Crystals that contain manganese, calculated Young's modulus, maximum zone-centre phonon frequency without LO shift, longitudinal speed of sound and density

For 9 crystals that contain manganese, Young's modulus, maximum zone-centre phonon frequency without LO shift, longitudinal speed of sound and density were calculated with MACE-MPA-0 using MACE 0.3.16. The results are tabulated below.

```
crystal     structure  Young's modulus (GPa)  max. phonon at Γ, no LO shift (cm⁻¹)  longitudinal speed of sound (km/s)  density (g/cm³)
MgMnSe2           R3m                   39.9                                   259                                4.19            3.678
MnZnCd2S4          Cm                   48.3                                   300                                4.33            4.163
Mn2InCuTe4      I-42m                   39.1                                   173                                3.39            5.192
Li2Ta3MnO8        R3m                   79.5                                   705                                4.23            7.322
MnCoSiGe         P2_1                  241.0                                   346                                6.14            7.485
V2MnFe         P4/mmm                  248.3                                   317                                6.71            7.493
NbVMn            Imma                  213.5                                   274                                6.54            7.637
MnCoNi6          C2/m                  242.9                                   247                                6.04            8.629
MnCo5Ni2       I4/mmm                  257.6                                   257                                6.08            8.703
```

Crystals with a higher density mostly have a higher Young's modulus. One exception is Mn2InCuTe4 compared with MgMnSe2: its density is higher (5.192 g/cm³ against 3.678 g/cm³), but its Young's modulus is lower (39.1 GPa against 39.9 GPa). The density is highest for MnCo5Ni2, at 8.703 g/cm³, and lowest for MgMnSe2, at 3.678 g/cm³. Separating the 3 crystals that contain cobalt gives a mean density of 8.272 g/cm³ for them and 5.914 g/cm³ for the rest.

Whether every crystal listed here can be made is not settled by these calculations. Some are known only on paper.